Table of band gaps for crystals of space group Cm

Here we look at 13 crystals of space group Cm. Their band gaps were calculated with PBEsol in SIESTA and are given in the table. We took the crystal structures as relaxed beforehand with r2SCAN. Unlike the other columns, the mean atomic mass is not calculated here but taken from the formula.

| crystal | mean atomic mass (u) | band gap (eV) |
|---|---|---|
| Ga2InSb2As | 95.45 | 0.0 |
| ZrHf4Ti3O4 | 84.40 | 0.0 |
| NaLiTaNbSe6 | 77.76 | 0.8 |
| Mg3Zn2Cd4Se9 | 75.78 | 1.2 |
| AlGaAsP | 50.65 | 1.4 |
| Zn3SnO4 | 47.36 | 1.0 |
| NbGa2SbO8 | 40.18 | 2.3 |
| YSc4AlN6 | 31.65 | 0.2 |
| Si4GeSnC6 | 31.31 | 0.9 |
| AlB3SbN3 | 27.90 | 0.0 |
| AlB3AsN3 | 22.04 | 0.0 |
| AlB3PN3 | 16.55 | 0.6 |
| Al3B5N8 | 15.44 | 3.2 |

For these crystals, the mean atomic mass and the band gap seem to vary independently of each other.